**Computed band gap and formation energy for crystals that contain boron**

The table below lists the band gap and formation energy of 6 crystals that contain boron, calculated with PBEsol in Quantum ESPRESSO.

| crystal | band gap (eV) | formation energy (eV/atom) |
|---|---|---|
| B4AsP3 (I-42m) | 1.08 | -0.33 |
| Al2GaB2N5 (R3m) | 2.57 | -0.91 |
| ZrHfB2 (P4/mmm) | 0.00 | -0.41 |
| MnMoB2 (I-4m2) | 0.00 | -0.55 |
| Pt5B4 (P6_3/mmc) | 0.00 | -0.07 |
| SrAl2B2S7 (R32) | 2.39 | -0.89 |

There is a general tendency for the formation energy to be lower when the band gap is larger. Against this tendency, the formation energy of B4AsP3 is higher than that of MnMoB2, -0.33 eV/atom as opposed to -0.55 eV/atom, even though B4AsP3 has the larger band gap of the two (1.08 eV as opposed to 0.00 eV).